Here you find 20 crystals of two elements. For each of them, the Fermi velocity and density of states near the Fermi level were calculated with MS2 in VASP, and the table shows the results. Note the two steps: the structures were relaxed with PBE, and the properties were calculated afterwards with a different method.

\begin{tabular}{lrrr}
\hline
crystal & structure & mean Fermi velocity (×10⁵ m/s) & DOS within 0.2 eV of the Fermi level (states/eV per atom) \\
\hline
VP & NiAs type & 2.5 & 0.600 \\
Ti3Nb & Amm2 & 2.7 & 1.483 \\
TiSn & P-3m1 & 3.0 & 0.827 \\
VS & NiAs type & 3.4 & 0.803 \\
FeNi & CsCl type & 3.5 & 1.090 \\
CoRh & R-3m & 3.7 & 1.285 \\
FeNi3 & Cu3Au type & 3.8 & 0.612 \\
FePt3 & Cu3Au type & 3.9 & 0.907 \\
CoRh & WC type & 4.1 & 0.914 \\
FeCo3 & Cu3Au type & 4.5 & 0.640 \\
CoRh & CsCl type & 5.0 & 0.646 \\
CdTe & rock salt & 5.4 & 0.400 \\
FePt2 & P-3m1 & 5.4 & 0.712 \\
NaIn & Fd-3m & 7.5 & 0.245 \\
CoSi2 & fluorite & 7.6 & 0.337 \\
NbN & rock salt & 8.9 & 0.432 \\
NaIn & R-3m & 9.2 & 0.456 \\
PtGe & zinc blende & 9.2 & 0.436 \\
CuAu & WC type & 11.1 & 0.307 \\
AuSn & NiAs type & 11.3 & 0.329 \\
\hline
\end{tabular}

The Fermi velocity and the density of states near the Fermi level tend to move in opposite directions in this table, although not every pair of crystals follows the pattern. CoRh (WC type) and VP go against this tendency. The Fermi velocity is 4.1 ×10⁵ m/s for CoRh (WC type) and 2.5 ×10⁵ m/s for VP, so it is higher for CoRh (WC type), but the density of states near the Fermi level of CoRh (WC type) is higher: 0.914 states/eV per atom compared with 0.600 states/eV per atom. The highest density of states near the Fermi level in the table belongs to Ti3Nb and the lowest density of states near the Fermi level to NaIn (Fd-3m). On average, the density of states near the Fermi level is 0.948 states/eV per atom for the 3 crystals that contain rhodium. For the remaining crystals it is 0.624 states/eV per atom.